Calculated with PBEsol in CP2K, the density, mean nearest-neighbour distance and formation energy of 18 crystals that contain arsenic are collected in the table below. The column of mean atomic mass needs no calculation, since it follows from the formula.

```
crystal                mean atomic mass (u)  density (g/cm³)  mean nearest-neighbour distance (Å)  formation energy (eV/atom)
Ru2AsTe (Pmm2)                          101              9.3                               2.5327                        0.14
ZnAuAs (half-Heusler)                   112              9.7                               2.6545                        0.12
Zn2Si2Sb3As (C2)                         78              5.0                               2.5031                        0.04
GaSbAsP (R3m)                            74              4.6                               2.5046                        0.04
Ga4SbAs5 (I-4)                           78              5.1                               2.5175                       -0.10
Ga2InSb2As (I-4m2)                       95              5.4                               2.6259                       -0.10
Al4Sb3As (P-43m)                         69              4.0                               2.5858                       -0.14
AlIn3SbAs3 (R3m)                         90              5.1                               2.6402                       -0.16
Ga7Sb3As4 (R3)                           82              5.3                               2.5169                       -0.20
AlIn3SbAsP2 (Pmm2)                       79              4.8                               2.5388                       -0.21
Mg2GeSnAs4 (I-4)                         67              4.2                               2.5358                       -0.21
Ga7Sb3As2P2 (P1)                         76              5.1                               2.4554                       -0.22
Ga3InAs4 (P-4m2)                         78              5.3                               2.5011                       -0.26
Ta2NbAs2P (Pm)                          106              9.9                               2.4803                       -0.26
Zr2Fe2AsI (R3m)                          83              7.9                               2.5088                       -0.37
Nb2As3 (C2/m)                            82              7.2                               2.5880                       -0.43
Lu2BiAs (P4/nmm)                        158              9.0                               2.7702                       -0.66
Ca3Ag3As2P (P-6)                         69              5.6                               2.7728                       -0.81
```

- Among these crystals, Ta2NbAs2P has the highest density, at 9.9 g/cm³, while Al4Sb3As has the lowest, at 4.0 g/cm³.
- Where the mean atomic mass is higher, the density is usually higher too.
- With a mean atomic mass of 79 u, AlIn3SbAsP2 exceeds Ca3Ag3As2P (69 u) in this respect, yet the density of AlIn3SbAsP2, 4.8 g/cm³, is lower than that of Ca3Ag3As2P, 5.6 g/cm³.
- In spite of the heavier atoms of AlIn3SbAsP2, each one takes up 27.41 Å³ against 20.48 Å³ in Ca3Ag3As2P, and this makes AlIn3SbAsP2 the less dense crystal.
- Consider Ga7Sb3As4 and Zr2Fe2AsI: the mean atomic masses are nearly equal, 82 u and 83 u, but the densities are 5.3 g/cm³ and 7.9 g/cm³.
- The 9 crystals that contain antimony have a mean density of 4.9 g/cm³, the others one of 7.6 g/cm³.